## Crystals of space group Ima2: volume per atom, band gap and density

This table holds volume per atom, band gap and density of 7 crystals of space group Ima2. Each value is a PBE result from GPAW 26.7.0. Densities calculated with PBE are usually slightly too low, because the volumes are slightly too large.

```
crystal     volume per atom (Å³)  band gap (eV)  density (g/cm³)
Sn2SeS3                     25.2          0.826            4.528
RbNaGeAs2                   33.1          0.734            3.325
CsNaGeAs2                   35.8          0.766            3.512
Li2AlGaGe2                  18.3          0.000            3.860
KNaGeAs2                    29.2          0.694            3.239
FeCoB                        8.9          0.000            7.776
AlCuPt                      14.2          0.000           11.148
```

Crystals with a higher density mostly have a smaller volume per atom. Against the trend, CsNaGeAs2 has a higher density than KNaGeAs2, 3.512 g/cm³ against 3.239 g/cm³, and a volume per atom that is larger, 35.8 Å³ against 29.2 Å³. Why is CsNaGeAs2 denser than KNaGeAs2 when its volume per atom is larger? Its mean atomic mass is 76 u, against 57 u. Density is mean atomic mass divided by volume per atom, so the heavier atoms account for it. Only one element changes in the series KNaGeAs2 29.2 Å³, RbNaGeAs2 33.1 Å³, CsNaGeAs2 35.8 Å³. The volume per atom rises at every step down the group. Of the crystals listed, 3 contain sodium. For them the volume per atom averages 32.7 Å³. The remaining crystals average 16.6 Å³. CsNaGeAs2 has the largest volume per atom in the table, 35.8 Å³. FeCoB has the smallest, 8.9 Å³.